**The maximum shift of a host atom, outward shift of the neighbours and defect formation energy of point defects in crystals that contain barium**

Using VASP with PBEsol, the maximum shift of a host atom, outward shift of the neighbours and defect formation energy were computed for 8 point defects in crystals that contain barium. The table below summarises the results.

| crystal | crystal structure | defect | max. shift of a host atom (Å) | mean outward shift of neighbours (Å) | defect formation energy (eV) |
|---|---|---|---|---|---|
| Ba2TaAlO6 | P4/mmm | Ta vacancy, cell of 39 atoms | 0.45 | 0.2 | 15.10 |
| BaTi2PbO6 | P4mm | Ti vacancy, cell of 29 atoms | 1.29 | 0.2 | 12.62 |
| Ba4Ta2O9 | P6_3/m | Ba vacancy (site 2 of 3), cell of 29 atoms | 0.30 | 0.2 | 8.30 |
| Ba2HfTiO6 | Amm2 | O vacancy (next to 1 Ti), cell of 29 atoms | 0.33 | 0.3 | 5.70 |
| BaInAuAs2 | P3m1 | Ba vacancy, cell of 29 atoms | 0.08 | 0.0 | 3.02 |
| BaPtSb | P-6m2 | Sb vacancy, cell of 23 atoms | 0.16 | 0.2 | 2.96 |
| BaLaMg4 | F-43m | Mg vacancy, cell of 23 atoms | 0.08 | 0.0 | 1.12 |
| Ba2ZrHfO6 | Fm-3m | Zr-on-Hf antisite, cell of 40 atoms | 0.01 | 0.0 | 0.49 |

- Crystals with a larger maximum shift of a host atom tended to have a higher defect formation energy as well.
- This tendency did not hold for the Ti vacancy in BaTi2PbO6 and the Ta vacancy in Ba2TaAlO6. Although the Ti vacancy in BaTi2PbO6 had the larger maximum shift of a host atom (1.29 Å against 0.45 Å), its defect formation energy of 12.62 eV was lower than the 15.10 eV of the Ta vacancy in Ba2TaAlO6.
- For the 5 crystals in the table that contain oxygen, the maximum shift of a host atom averaged 0.48 Å. The remaining crystals averaged 0.11 Å.

The defects carried no charge, and their energies were taken relative to the pure elements with which atoms were exchanged.